The table below lists the change in volume per atom, maximum gap near the Fermi level and distance to the site's neighbours of 12 aluminium-doped crystals, all of which I calculated with PBEsol in VASP.

| crystal | crystal structure | defect | change in volume (%) | max. gap near the Fermi level (eV) | mean distance to neighbours (Å) |
|---|---|---|---|---|---|
| HfGeO4 | I4_1/a | Al-doped, cell of 24 atoms | −0.14 | 4.202 | 1.8018 |
| MgZnO2 | C2 | Al-doped, cell of 36 atoms | 0.12 | 1.720 | 1.8057 |
| MgF2 | P4_2/mnm | Al-doped, cell of 24 atoms | 1.77 | 6.421 | 1.8694 |
| TiO2 | P4_2/mnm | Al-doped, +1.2% biaxial strain in the (001) plane, cell of 24 atoms | −0.52 | 1.870 | 1.9386 |
| GaInO3 | R3c | Al-doped, cell of 40 atoms | −0.87 | 1.785 | 1.9594 |
| SiC | wurtzite | Al-doped, cell of 36 atoms | 0.91 | 2.089 | 1.9829 |
| CdSnO3 | R32 | Al-doped, cell of 30 atoms | −2.63 | 0.274 | 2.0168 |
| Zn2SeS | P3m1 | Al-doped, cell of 36 atoms | 1.07 | 1.529 | 2.3727 |
| Zn2Cd2SeS3 | P3m1 | Al-doped, cell of 32 atoms | −0.12 | 1.057 | 2.3849 |
| TiSn3S8 | R-3m | Al-doped, cell of 24 atoms | −3.04 | 0.314 | 2.4297 |
| MgSc2S4 | spinel | Al-doped, cell of 28 atoms | −1.43 | 1.496 | 2.4385 |
| ZnCdTe2 | P3m1 | Al-doped, +1.5% biaxial strain in the (0001) plane, cell of 36 atoms | 0.10 | 0.649 | 2.7055 |

The distance to the site's neighbours ranges from 1.8018 Å for Al-doped HfGeO4 to 2.7055 Å for Al-doped ZnCdTe2. There is a rough trend in the table. The crystals with a larger maximum gap near the Fermi level usually have a smaller distance to the site's neighbours. An example that breaks the pattern is Al-doped MgSc2S4 compared with Al-doped CdSnO3. Its maximum gap near the Fermi level (1.496 eV) is larger than that of Al-doped CdSnO3 (0.274 eV), and still its distance to the site's neighbours (2.4385 Å) is larger than the 2.0168 Å of Al-doped CdSnO3. Al-doped SiC is another exception: its maximum gap near the Fermi level is larger than that of Al-doped MgZnO2 (2.089 eV against 1.720 eV), but its distance to the site's neighbours is larger (1.9829 Å against 1.8057 Å). I split the table into the 5 crystals that contain oxygen and the rest. The first group has a mean distance to the site's neighbours of 1.9045 Å, the second one of 2.3119 Å.